Using Quantum ESPRESSO 7.5 at the PBE level, the mean nearest-neighbour distance and ionisation energy were worked out for 8 films with (110) faces, as the table shows.

| crystal | crystal structure | film | mean nearest-neighbour distance (Å) | ionisation energy (eV) |
|---|---|---|---|---|
| AlP(110) | zinc blende | 17.5 Å | 2.37 | 5.71 |
| SiO2(110) | C222_1 | 13.1 Å | 1.59 | 6.53 |
| AgPS3(110) | C2/m | 11.3 Å | 2.14 | 5.76 |
| InN(110) | zinc blende | 3.6 Å | 2.07 | 5.46 |
| Rb2KCrF6(110) | Fm-3m | 6.3 Å | 2.17 | 3.82 |
| HgTe(110) | zinc blende | 9.4 Å | 2.81 | 4.98 |
| SnS(110) | Pnma | 3.8 Å | 2.59 | 5.25 |
| CdTe(110) | – | 9 Å, Te at the surface | 2.81 | 5.18 |

No crystal in the table exceeded the ionisation energy of SiO2(110), which came to 6.53 eV, and none fell below the 3.82 eV of Rb2KCrF6(110). Broadly, the crystals with the larger mean nearest-neighbour distances were those with the lower ionisation energies.

A counterexample came from SnS(110) and Rb2KCrF6(110): with 2.59 Å the mean nearest-neighbour distance of SnS(110) was larger than the 2.17 Å of Rb2KCrF6(110), but its ionisation energy of 5.25 eV was higher than 3.82 eV. Although the mean nearest-neighbour distance of AgPS3(110) (2.14 Å) was close to that of Rb2KCrF6(110) (2.17 Å), their ionisation energies differed markedly, at 5.76 eV and 3.82 eV.